The table collects the calculated maximum atomic spin moment, distance to the site's neighbours and change in volume per atom of 9 cadmium-doped crystals, obtained with PBEsol as implemented in Quantum ESPRESSO.

```json
[
  {"crystal": "AlCuO2", "crystal structure": "R-3m", "defect": "Cd-doped, cell of 28 atoms", "max. spin moment of an atom (μB)": 0.1, "mean distance to neighbours (Å)": 2.210, "change in volume (%)": 5.34},
  {"crystal": "ScAl3N4", "crystal structure": "P3m1", "defect": "Cd-doped, cell of 32 atoms", "max. spin moment of an atom (μB)": 0.2, "mean distance to neighbours (Å)": 2.179, "change in volume (%)": 2.81},
  {"crystal": "Ni", "crystal structure": "fcc", "defect": "Cd-doped, cell of 27 atoms", "max. spin moment of an atom (μB)": 0.7, "mean distance to neighbours (Å)": 2.529, "change in volume (%)": 2.78},
  {"crystal": "Sc2GaInO6", "crystal structure": "R3", "defect": "Cd-doped, cell of 40 atoms", "max. spin moment of an atom (μB)": 0.1, "mean distance to neighbours (Å)": 2.231, "change in volume (%)": 2.32},
  {"crystal": "ScGaN2", "crystal structure": "R-3m", "defect": "Cd-doped, cell of 28 atoms", "max. spin moment of an atom (μB)": 0.1, "mean distance to neighbours (Å)": 2.300, "change in volume (%)": 1.27},
  {"crystal": "AlGaIn2O6", "crystal structure": "P-6m2", "defect": "Cd-doped, cell of 30 atoms", "max. spin moment of an atom (μB)": 0.1, "mean distance to neighbours (Å)": 2.261, "change in volume (%)": 0.64},
  {"crystal": "In2O3", "crystal structure": "Ia-3", "defect": "Cd-doped, cell of 40 atoms", "max. spin moment of an atom (μB)": 0.1, "mean distance to neighbours (Å)": 2.254, "change in volume (%)": 0.48},
  {"crystal": "TlPF6", "crystal structure": "R-3m", "defect": "Cd-doped, −1% biaxial strain in the (0001) plane, cell of 32 atoms", "max. spin moment of an atom (μB)": 0.5, "mean distance to neighbours (Å)": 3.030, "change in volume (%)": -1.14},
  {"crystal": "KCr2TlF6", "crystal structure": "Fm-3m", "defect": "Cd-doped, cell of 40 atoms", "max. spin moment of an atom (μB)": 3.1, "mean distance to neighbours (Å)": 3.030, "change in volume (%)": -1.44}
]
```

A similar distance to the site's neighbours does not imply a similar change in volume per atom, as shown by Cd-doped AlCuO2 (2.210 Å, 5.34 %) and Cd-doped Sc2GaInO6 (2.231 Å, 2.32 %). An inverse relation between distance to the site's neighbours and change in volume per atom is seen: the crystals with a larger distance to the site's neighbours mostly show a smaller change in volume per atom. One deviation is seen for Cd-doped Ni compared with Cd-doped In2O3: the distance to the site's neighbours is larger for Cd-doped Ni (2.529 Å) than for Cd-doped In2O3 (2.254 Å), whereas the change in volume per atom of Cd-doped Ni (2.78 %) is larger than that of Cd-doped In2O3 (0.48 %).